This step of the workflow collects the distance to the site's neighbours and substitution energy of 17 point defects in crystals that contain germanium, each calculated with r2SCAN using the unnamed plane-wave code.

| crystal | crystal structure | defect | mean distance to neighbours (Å) | substitution energy (eV) |
|---|---|---|---|---|
| Li2GeO3 | Cmc2_1 | Si-doped, cell of 36 atoms | 1.65 | -3.6 |
| GeO2 | P4_12_12 | Fe-doped, cell of 24 atoms | 1.77 | 2.3 |
| Si5GeN8 | Pm | C-doped, cell of 42 atoms | 1.81 | 3.4 |
| BaGeB2O6 | R-3 | P-doped, cell of 40 atoms | 1.88 | 6.9 |
| Ge3As4 | P31c | O-doped, cell of 28 atoms | 2.02 | -0.7 |
| Cu2GeO4 | I4_1/amd | Au-doped, cell of 28 atoms | 2.08 | 2.6 |
| MgZnSiGeO6 | R3 | Ga-doped, cell of 40 atoms | 2.16 | 5.2 |
| MgGeO3 | R-3 | Ag-doped, cell of 40 atoms | 2.24 | 7.2 |
| Cu2GeSe2S | Cmc2_1 | P-doped, cell of 36 atoms | 2.27 | 0.3 |
| Si2Ge2SnC | Cm | Ga-doped, cell of 36 atoms | 2.35 | -0.7 |
| Si2Ge | Cm | Ga-doped, cell of 24 atoms | 2.41 | 0.4 |
| Si7Ge | Pm | As-doped, cell of 32 atoms | 2.45 | 0.5 |
| Ge15Sn | P3m1 | As-doped, cell of 48 atoms | 2.52 | 0.5 |
| Si3GeSn | R3m | In-doped, cell of 30 atoms | 2.55 | 0.4 |
| Si4Ge3SnC2 | Cm | Bi-doped, cell of 30 atoms | 2.61 | 1.8 |
| GeSn2Se5S | – | Sb-doped, sheet, cell of 27 atoms | 2.69 | 0.9 |
| Si5Ge7 | C2 | Bi-doped, cell of 36 atoms | 2.70 | 1.6 |

The two ends of the distance to the site's neighbours column are Bi-doped Si5Ge7, whose value of 2.70 Å is the largest, and Si-doped Li2GeO3, whose value of 1.65 Å is the smallest. For these crystals, the substitution energy does not follow the distance to the site's neighbours in any clear way. The defects are neutral, and their energies are for atoms exchanged with the pure elements.